Calculated density of states near the Fermi level, work function and surface energy of films with (100) faces that contain boron

Each row is one of 6 films with (100) faces that contain boron, and the columns give its density of states near the Fermi level, work function and surface energy as calculated with PBEsol using SIESTA 5.4.2.

```
crystal,crystal structure,film,DOS within 0.2 eV of the Fermi level (states/eV per atom),work function (eV),surface energy (J/m²)
In2BAsP2(100),I-4m2,7.6 Å,0.18,4.53,0.5
CoReB(100),Pnma,8.3 Å,0.85,5.19,4.0
FeCoB2(100),Pmn2_1,6.0 Å,0.65,5.02,3.6
OsB2(100),Pmmn,8.6 Å,0.23,5.07,3.0
YNi2B2C(100),I4/mmm,5.3 Å,0.50,3.86,2.6
LaRh2B2C(100),I4/mmm,3.9 Å,0.39,3.49,2.1
```

As a rule, the higher the surface energy, the higher the density of states near the Fermi level, though not without exceptions. An exception is OsB2(100): its surface energy is higher than that of YNi2B2C(100) (3.0 J/m² against 2.6 J/m²), yet its density of states near the Fermi level is lower (0.23 states/eV per atom against 0.50 states/eV per atom). The highest density of states near the Fermi level in the table belongs to CoReB(100) (0.85 states/eV per atom), the lowest to In2BAsP2(100) (0.18 states/eV per atom).